This table gives calculated values of the ionisation energy and electron affinity for 18 films with (10-10) faces. The calculations used PBE0@PBE and were carried out in GPAW 26.7.0. The crystal structures used in these calculations had previously been relaxed with PBE.

```
crystal          crystal structure                     film  ionisation energy (eV)  electron affinity (eV)
ZnO(10-10)                wurtzite                    5.7 Å                    7.81                     4.1
Cd3Te2Se(10-10)                  –  12 Å, Se at the surface                    6.38                     4.0
CdS(10-10)                wurtzite                   10.9 Å                    6.99                     4.0
GaN(10-10)                wurtzite                    8.4 Å                    6.89                     3.6
ZnS(10-10)                  P6_3mc                    7.8 Å                    6.27                     3.5
GaAs(10-10)               wurtzite                   10.5 Å                    5.63                     3.4
CdTe(10-10)               wurtzite                    4.0 Å                    6.23                     3.1
ZnTe(10-10)               wurtzite                   11.3 Å                    6.12                     3.0
SiGe(10-10)               wurtzite          6.8 Å, H-capped                    5.27                     3.0
MgZnSe2(10-10)              P6_3mc                    3.6 Å                    7.07                     2.9
AlN(10-10)                wurtzite                   10.8 Å                    6.94                     2.4
Al5GaN6(10-10)                P31m                   14.1 Å                    7.15                     2.3
BN(10-10)                 wurtzite                    8.8 Å                    7.57                     1.6
NaSrP(10-10)                 P-62m                   20.0 Å                    3.52                     1.6
Rb2SnF6(10-10)               P-3m1                   21.4 Å                    9.70                     1.5
Ca2PbF6(10-10)               P-3m1                   13.9 Å                    8.22                     1.3
SiC(10-10)                  P6_3mc          5.4 Å, H-capped                    6.09                     1.2
C(10-10)                  P6_3/mmc         17.4 Å, H-capped                    3.73                     0.5
```

The electron affinity does not follow the ionisation energy in any recognizable way across the crystals listed. The values of the electron affinity span the interval between 0.5 eV, found for C(10-10), and 4.1 eV, found for ZnO(10-10).